The calculations used r2SCAN in VASP 6.6.1 and cover 10 point defects in crystals that contain indium. For each, the table gives the maximum gap near the Fermi level and defect formation energy.

```
crystal     crystal structure                                             defect  max. gap near the Fermi level (eV)  defect formation energy (eV)
Al2InN3                Cmc2_1  In-on-Al antisite (site 1 of 2), cell of 24 atoms                               1.909                           3.5
Ga2InP3                 I-4m2                   O interstitial, cell of 31 atoms                               1.508                          −1.5
AlIn2As3                I-4m2                       In vacancy, cell of 29 atoms                               0.802                           4.0
Al2GaIn2P5                R3m  In-on-Al antisite (site 1 of 2), cell of 30 atoms                               1.505                           0.7
AgInTe2                 P-4m2                       Ag vacancy, cell of 31 atoms                               0.405                           0.6
KInTe2                 I4/mcm                 K-on-In antisite, cell of 32 atoms                               1.347                           1.5
ScZnInO4                  R3m                Sc-on-Zn antisite, cell of 28 atoms                               2.575                          −3.8
Zn2InCuSe4              I-42m                       Zn vacancy, cell of 31 atoms                               0.960                           2.6
In4SbP3                 P-43m                 P-on-Sb antisite, cell of 32 atoms                               0.431                          −0.6
Ga3In4AsP6                 Cm         In vacancy (site 2 of 4), cell of 27 atoms                               1.090                           4.6
```

For these crystals, knowing the defect formation energy says little about the maximum gap near the Fermi level. Of all crystals listed, the In vacancy in Ga3In4AsP6 has the highest defect formation energy (4.6 eV), while the Sc-on-Zn antisite in ScZnInO4 has the lowest defect formation energy (−3.8 eV).

We consider neutral defects only. Their energies are computed for atoms exchanged with the pure elements.